For 7 films with (11-20) faces, the table gives ionisation energy, electron affinity and band gap. Everything in it was computed with HISS+SOC in the unnamed plane-wave code. The crystal structures were relaxed beforehand with a different method, HSE06.

```
crystal            crystal structure    film  ionisation energy (eV)  electron affinity (eV)  band gap (eV)
BaNiF6(11-20)                   R-3m   7.3 Å                  11.548                     6.4           5.12
InBiO3(11-20)                    R3c  11.7 Å                   7.251                     3.3           3.98
Zn4CdTeSe4(11-20)                R3m   4.1 Å                   6.561                     3.0           3.51
CdSnO3(11-20)                    R3c   5.5 Å                   7.638                     4.4           3.23
Hf2CN4(11-20)                  P-3m1   3.5 Å                   5.768                     2.7           3.10
ScInSe2(11-20)                   R3m   5.7 Å                   5.264                     3.5           1.81
GaCdSbSe(11-20)                  R3m   6.5 Å                   5.653                     4.0           1.63
```

BaNiF6(11-20) has the largest band gap in the table (5.12 eV), and GaCdSbSe(11-20) has the smallest band gap (1.63 eV). Crystals with a larger band gap mostly have a higher ionisation energy as well, though not in every case. InBiO3(11-20) doesn't fit that tendency. Its band gap is larger than that of CdSnO3(11-20) (3.98 eV against 3.23 eV), yet its ionisation energy is lower (7.251 eV against 7.638 eV). Averaged over the 3 crystals that contain selenium, the band gap is 2.32 eV, compared with 3.86 eV for the others.